For 13 crystals of space group P4mm that contain platinum, the elastic constant C13 and lattice parameter a have been calculated with EAM, using LAMMPS 22 Jul 2025. The results are collected in the table below.

```
crystal       C13 (GPa)  a (Å)
Co2NiCu4Pt       119.18  2.569
Co3Ni3Pt2        179.33  3.599
FeCo3Ni3Pt       163.61  3.595
Fe5Co6NiPt2      184.44  2.846
Co3Pd3Pt2        203.58  3.801
FeNi3Pt4         195.62  3.778
Au5Pt3           162.90  2.811
FeCo2Ni4Pt       164.37  3.583
Co2Cu4PdPt       120.92  2.628
Fe2Co3Cu2Pt7     195.85  2.658
CoNiPdPt         174.34  2.665
Fe7CoNi5Pt       134.97  2.548
FeCoNiPt         170.45  2.638
```

The lattice parameter a ranges from 2.548 Å for Fe7CoNi5Pt to 3.801 Å for Co3Pd3Pt2. Where the lattice parameter a is larger, the elastic constant C13 is usually higher too.

One departure from the trend concerns FeCo3Ni3Pt and Fe2Co3Cu2Pt7. With a lattice parameter a of 3.595 Å, FeCo3Ni3Pt lies above Fe2Co3Cu2Pt7 at 2.658 Å, but its elastic constant C13, 163.61 GPa, is lower than that of Fe2Co3Cu2Pt7, 195.85 GPa. An almost identical lattice parameter a, 2.628 Å for Co2Cu4PdPt and 2.665 Å for CoNiPdPt, does not lead to a similar elastic constant C13. The values are 120.92 GPa and 174.34 GPa.

It should be stated that calculations of this kind do not establish whether all of these crystals can be made, and some of them exist only on paper.